All values in the table are calculated. They cover the density, mean nearest-neighbour distance and density of states near the Fermi level of 7 crystals that contain copper and come from rev-vdW-DF2 runs in VASP.

| crystal | structure | density (g/cm³) | mean nearest-neighbour distance (Å) | DOS within 0.2 eV of the Fermi level (states/eV per atom) |
|---|---|---|---|---|
| AlCu | NiAs type | 5.549 | 2.59 | 0.27 |
| CuAg7 | Fm-3m | 10.247 | 2.86 | 0.29 |
| CuAu7 | Fm-3m | 17.687 | 2.88 | 0.31 |
| TiCu | P4/nmm | 6.544 | 2.59 | 0.61 |
| LuCu2Si2 | I4/mmm | 7.853 | 2.47 | 0.20 |
| CuO2 | rutile | 5.511 | 1.91 | 0.97 |
| Cu2SnPbSe5 | P3m1 | 7.012 | 2.65 | 0.65 |

Crystals with a higher density tend to have a larger mean nearest-neighbour distance as well. Compare LuCu2Si2 and AlCu: 7.853 g/cm³ against 5.549 g/cm³ for the density, but 2.47 Å against 2.59 Å for the mean nearest-neighbour distance, so the mean nearest-neighbour distance of LuCu2Si2 is smaller despite its higher density. For AlCu and CuO2 the density is almost equal (5.549 g/cm³, 5.511 g/cm³), whereas the mean nearest-neighbour distance is 2.59 Å for one and 1.91 Å for the other.